This table collects lattice parameter b and Poisson's ratio for 8 crystals of space group P1 that contain nitrogen, all obtained from MACE-MPA-0 calculations in MACE 0.3.16.

| crystal | b (Å) | Poisson's ratio |
|---|---|---|
| In6Sb2As2PN | 7.43 | 0.324 |
| Sc2AlIn3N6 | 6.03 | 0.320 |
| Sc2Al3InN6 | 5.77 | 0.309 |
| Si2GePbN4O2 | 5.59 | 0.269 |
| Zn4SiGe3N8 | 5.47 | 0.266 |
| Li4GeSn3N4O4 | 5.76 | 0.244 |
| TiSi2GeN4O2 | 5.46 | 0.239 |
| SiGe3N4O2 | 5.47 | 0.233 |

The Poisson's ratio is highest for In6Sb2As2PN, at 0.324, and lowest for SiGe3N4O2, at 0.233. The Poisson's ratio and the lattice parameter b tend to rise together. Where the Poisson's ratio is higher, the lattice parameter b is mostly larger. Compare Si2GePbN4O2 and Li4GeSn3N4O4. The Poisson's ratio is 0.269 for Si2GePbN4O2 and 0.244 for Li4GeSn3N4O4, and the lattice parameter b is 5.59 Å for Si2GePbN4O2 and 5.76 Å for Li4GeSn3N4O4. The crystal with the higher Poisson's ratio thus has the smaller lattice parameter b, against the tendency. Mean Poisson's ratio: 0.318 for the 3 crystals that contain indium, 0.250 for the rest.